The following table gives calculated substitution energy and distance to the site's neighbours for 18 iron-doped crystals. The calculations used MACE-MPA-0 as implemented in MACE 0.3.16.

```
crystal     crystal structure                                                               defect  substitution energy (eV)  mean distance to neighbours (Å)
SiC               zinc blende                                           Fe-doped, cell of 54 atoms                      2.83                           1.9230
ZrTiN2                   R-3m                                           Fe-doped, cell of 28 atoms                      3.71                           2.2225
ReTeS                   F-43m                                           Fe-doped, cell of 24 atoms                      0.62                           2.2249
InAs                     R-3m  Fe-doped, +0.8% biaxial strain in the (111) plane, cell of 32 atoms                      0.12                           2.3794
ThWB4                    Cmmm                                           Fe-doped, cell of 24 atoms                      0.13                           2.4014
TaWSe4                      –                                    Fe-doped, sheet, cell of 36 atoms                      2.23                           2.4207
InCuSe2                 I-42d                                           Fe-doped, cell of 32 atoms                      1.08                           2.4453
Ni                        fcc                                           Fe-doped, cell of 27 atoms                     −0.30                           2.4861
NiSe                NiAs type                                           Fe-doped, cell of 32 atoms                      0.26                           2.5267
NbAlCo2               Heusler                                           Fe-doped, cell of 32 atoms                     −0.07                           2.5491
V15Ru                   Pm-3m                                           Fe-doped, cell of 32 atoms                     −0.26                           2.5608
ZnTe                 wurtzite                                           Fe-doped, cell of 36 atoms                      1.61                           2.6495
V3Si                    Pm-3n                                           Fe-doped, cell of 32 atoms                     −0.02                           2.6948
Al4CoCu2Ir               Cmm2                                           Fe-doped, cell of 32 atoms                      0.49                           2.7352
AuPt3              Cu3Au type                                           Fe-doped, cell of 32 atoms                     −1.29                           2.7713
CrTe                rock salt                                           Fe-doped, cell of 32 atoms                      0.71                           2.8473
ScAl                     R-3m  Fe-doped, +4.5% biaxial strain in the (111) plane, cell of 32 atoms                      0.74                           2.8948
Ti4AlCdC2               P-6m2                                           Fe-doped, cell of 32 atoms                      1.79                           2.9418
```

In these crystals, the substitution energy and the distance to the site's neighbours do not appear to be related in any clear way. Among the crystals listed, Fe-doped ZrTiN2 has the highest substitution energy, at 3.71 eV, and Fe-doped AuPt3 the lowest substitution energy, at −1.29 eV. The defects are neutral, and their energies refer to atoms exchanged with the pure elements.